Young's modulus and Debye temperature computed for crystals of space group P2/m

Calculated Young's modulus and Debye temperature of 15 crystals of space group P2/m (SevenNet-l3i5, SevenNet). Mean atomic masses follow from the formulas, not from the calculations.

```
crystal       Young's modulus (GPa)  mean atomic mass (u)  elastic Debye temperature (K)
TiNbMo2                        82.4                    83                         247.12
Na3Co3GeO8                    115.8                    30                         464.40
YScIn2N4                      206.5                    52                         487.25
Rb2Cd8As3P3                    36.3                    87                         180.16
ScGaSnO5                      158.6                    39                         492.62
Co2CuPt                       176.9                    94                         329.17
HfTiTa2N4                     238.0                    81                         402.48
Ni2PtSi4Ge                    112.6                    62                         331.38
Y3Sc2AlN6                     251.7                    39                         629.74
AlGaCu2O4                     165.0                    36                         505.97
Mn2CoNi                       344.0                    57                         585.62
Ni3AuSn4                       72.5                   106                         211.69
NbMo3                         127.9                    95                         287.93
Al4Co3Ni2Ru3                  192.7                    59                         436.08
Fe2NiIr                       223.6                    91                         373.93
```

- At 344.0 GPa, the Young's modulus of Mn2CoNi is the highest Young's modulus in the table. At 36.3 GPa, that of Rb2Cd8As3P3 is the lowest Young's modulus.
- A higher Debye temperature tends to go with a higher Young's modulus, with some exceptions.
- ScGaSnO5 is an exception: its Debye temperature is higher than that of Fe2NiIr (492.62 K against 373.93 K), yet its Young's modulus is lower (158.6 GPa against 223.6 GPa).
- The mean Young's modulus is 232.1 GPa among the 3 crystals that contain nitrogen and 150.7 GPa among the others.